Crystals that contain carbon, calculated density and mean nearest-neighbour distance

The table lists the density and mean nearest-neighbour distance of 20 crystals that contain carbon, calculated with PBE in VASP 6.6.1. Mean atomic mass comes from the formula alone, not from the calculations.

```
crystal             density (g/cm³)  mean atomic mass (u)  mean nearest-neighbour distance (Å)
Zr3AlC2 (P6_3/mmc)            5.604                 54.11                               2.4176
Zr8C7N (Fm-3m)                6.631                 51.74                               2.3474
Si4Ge4SnC (R3m)               4.221                 53.36                               2.3451
Zr5C2N3 (R-3m)                6.920                 52.22                               2.3091
W2SiC (P-6m2)                13.359                101.94                               2.3042
ZrHfCN (P-6m2)                9.903                 73.93                               2.2878
ZrTa2C3 (P-3m1)              11.504                 81.53                               2.2581
Ta2CN (P-6m2)                14.306                 96.98                               2.2485
Ta3NbC4 (Pm-3m)              12.633                 85.47                               2.2397
HfTiC2 (Cm)                   9.088                 62.59                               2.2118
Si6C (R3m)                    2.450                 25.79                               2.1718
TiTaC2 (P6_3mc)               8.446                 63.21                               2.1017
SiC (WC type)                 3.646                 20.05                               2.0946
Ti2W2CN (Imm2)               10.734                 81.57                               2.0526
HfSiCN (Cm)                   8.650                 58.15                               1.9842
Si4GePb2C5 (Pm)               6.237                 54.95                               1.9811
Si2C3 (I-4m2)                 3.207                 18.44                               1.8241
BaCO3 (R3m)                   4.130                 39.47                               1.5954
LiBC5 (Amm2)                  1.976                 11.11                               1.5885
BaMgC2O6 (R-3m)               3.723                 28.17                               1.5415
```

As a rule, a higher density goes with a higher mean atomic mass, though not in every case. An exception: Zr8C7N, with density 6.631 g/cm³, has a mean atomic mass of 51.74 u, while Zr3AlC2, with density 5.604 g/cm³, has 54.11 u. So Zr8C7N has the higher density, but its mean atomic mass is lower. Density is mean atomic mass over volume per atom. For Zr3AlC2 the heavier atoms are outweighed by the larger volume per atom (16.03 Å³ against 12.96 Å³), so Zr3AlC2 is less dense than Zr8C7N. The 4 crystals that contain tantalum have a mean density of 11.722 g/cm³, the others one of 6.280 g/cm³. The highest density in the table belongs to Ta2CN (14.306 g/cm³), the lowest to LiBC5 (1.976 g/cm³).